**Calculated degree of spin polarisation near the Fermi level, Fermi velocity, maximum atomic spin moment and density of states near the Fermi level for crystals that contain silicon**

Using SIESTA 5.4.2 with AM05, we computed the degree of spin polarisation near the Fermi level, Fermi velocity, maximum atomic spin moment and density of states near the Fermi level of 8 crystals that contain silicon. The table summarizes the results. Geometries were relaxed with PBEsol before the runs reported here.

| crystal | degree of spin polarisation (%) | mean Fermi velocity (×10⁵ m/s) | max. spin moment of an atom (μB) | DOS within 0.2 eV of the Fermi level (states/eV per atom) |
|---|---|---|---|---|
| VNiSi (half-Heusler) | 79 | 1.4 | 0.79 | 1.34 |
| CrCo2Si (Heusler) | 92 | 1.7 | 2.04 | 0.62 |
| Co2MoSi (Heusler) | 39 | 1.8 | 0.66 | 1.70 |
| VCo2Si (Heusler) | 6 | 1.8 | 0.87 | 1.25 |
| FeSi (zinc blende) | 68 | 2.0 | 1.07 | 1.54 |
| Co2WSi (Heusler) | 40 | 2.0 | 0.34 | 1.43 |
| FeSi (rock salt) | 58 | 2.5 | 1.13 | 1.41 |
| MnCo2Si (Heusler) | 92 | 4.9 | 2.97 | 0.32 |

Broadly, a higher density of states near the Fermi level goes with a smaller maximum atomic spin moment in this set. FeSi (zinc blende) runs against this trend: its density of states near the Fermi level is higher than that of VNiSi (1.54 states/eV per atom against 1.34 states/eV per atom), yet its maximum atomic spin moment, at 1.07 μB, is larger than the 0.79 μB of VNiSi. Of all entries, MnCo2Si has the largest maximum atomic spin moment, at 2.97 μB, and Co2WSi the smallest, at 0.34 μB.